We calculated the density of states near the Fermi level and Fermi velocity of 10 crystals of the CdI2 type with PBE, using Elk. The table shows the results. Before these calculations, the structures were relaxed with a different method, PBEsol. The column for mean atomic mass follows from the formula of each crystal and does not depend on the calculations.

| crystal | DOS within 0.2 eV of the Fermi level (states/eV per atom) | mean atomic mass (u) | mean Fermi velocity (×10⁵ m/s) |
|---|---|---|---|
| W2N | 0.65 | 127.23 | 4.645 |
| Ag2O | 0.63 | 77.25 | 3.816 |
| LaGe2 | 0.62 | 94.72 | 5.614 |
| V2N | 0.55 | 38.63 | 4.026 |
| Sn2O | 0.43 | 84.47 | 9.202 |
| Nb2N | 0.38 | 66.61 | 6.269 |
| BaSi2 | 0.36 | 64.50 | 5.871 |
| CdSi2 | 0.24 | 56.19 | 10.743 |
| SrSi2 | 0.23 | 47.93 | 6.190 |
| CaSi2 | 0.19 | 32.08 | 6.442 |

CdSi2 has the highest Fermi velocity in the table, 10.743 ×10⁵ m/s, and Ag2O has the lowest, 3.816 ×10⁵ m/s. Crystals with a higher Fermi velocity mostly have a lower density of states near the Fermi level. Sn2O goes against this tendency: its Fermi velocity is higher than that of SrSi2 (9.202 ×10⁵ m/s against 6.190 ×10⁵ m/s), yet its density of states near the Fermi level is higher (0.43 states/eV per atom against 0.23 states/eV per atom). CdSi2 and CaSi2 form another exception: CdSi2 has the higher Fermi velocity (10.743 ×10⁵ m/s against 6.442 ×10⁵ m/s), but its density of states near the Fermi level of 0.24 states/eV per atom is higher than the 0.19 states/eV per atom of CaSi2. The Fermi velocity decreases at every step in the series CaSi2 6.442 ×10⁵ m/s, SrSi2 6.190 ×10⁵ m/s, BaSi2 5.871 ×10⁵ m/s, where one element is replaced by the next one down its group.